This table collects the calculated volume per atom, density, maximum zone-centre phonon frequency without LO shift and minimum optical phonon frequency of 9 crystals that contain thorium. All values come from PET-OMat-S calculations carried out in UPET 0.3.1.

| crystal | volume per atom (Å³) | density (g/cm³) | max. phonon at Γ, no LO shift (cm⁻¹) | min. optical phonon at Γ (cm⁻¹) |
|---|---|---|---|---|
| ThMn2Si2 (I4/mmm) | 16.60 | 7.96 | 374 | 137.3 |
| ThCu2 (P6/mmm) | 19.37 | 10.26 | 193 | 118.7 |
| ThAl8Ni4 (I4/mmm) | 14.85 | 5.87 | 368 | 84.9 |
| Th3Na (Cu3Au type) | 32.07 | 9.31 | 185 | 62.0 |
| ThSi (P6_3/mmc) | 33.43 | 6.46 | 250 | 61.6 |
| ThGa2 (P6/mmm) | 22.38 | 9.19 | 256 | 56.9 |
| ThZn4C4 (I4/m) | 13.10 | 7.63 | 531 | 46.9 |
| ThSb2 (P4/nmm) | 29.87 | 8.81 | 134 | 45.9 |
| Th2Zn (I4/mcm) | 27.16 | 10.79 | 149 | 44.2 |

- The maximum zone-centre phonon frequency without LO shift ranges from 134 cm⁻¹ for ThSb2 to 531 cm⁻¹ for ThZn4C4.
- On the whole, a larger volume per atom goes with a lower maximum zone-centre phonon frequency without LO shift.
- Compare ThSi with Th2Zn: the volume per atom is 33.43 Å³ for ThSi and 27.16 Å³ for Th2Zn, so larger for ThSi, whereas the maximum zone-centre phonon frequency without LO shift of ThSi, 250 cm⁻¹, is higher than that of Th2Zn, 149 cm⁻¹.